Table: minimum direct gap and effective electron mass of crystals that contain arsenic

The table below lists 6 crystals that contain arsenic with their minimum direct gap and effective electron mass. All values were calculated with r2SCAN-L in VASP.

| crystal | minimum direct gap (eV) | electron mass (mₑ) |
|---|---|---|
| AsNO (I2_12_12_1) | 3.064 | 0.50 |
| B5As4P (R3m) | 2.549 | 0.32 |
| B5SbAs4 (R3m) | 1.734 | 0.31 |
| BaAsH (R3m) | 1.335 | 0.44 |
| B2SbAs (Cm) | 0.743 | 0.30 |
| Ga2CdSiAs4 (I-42m) | 0.556 | 0.05 |

- Looking at the effective electron mass column, the values range from 0.05 mₑ for Ga2CdSiAs4 up to 0.50 mₑ for AsNO.
- Crystals with a larger effective electron mass mostly have a larger minimum direct gap as well.
- This does not hold for BaAsH and B5As4P. The effective electron mass of BaAsH is larger (0.44 mₑ against 0.32 mₑ), but its minimum direct gap of 1.335 eV is smaller than the 2.549 eV of B5As4P.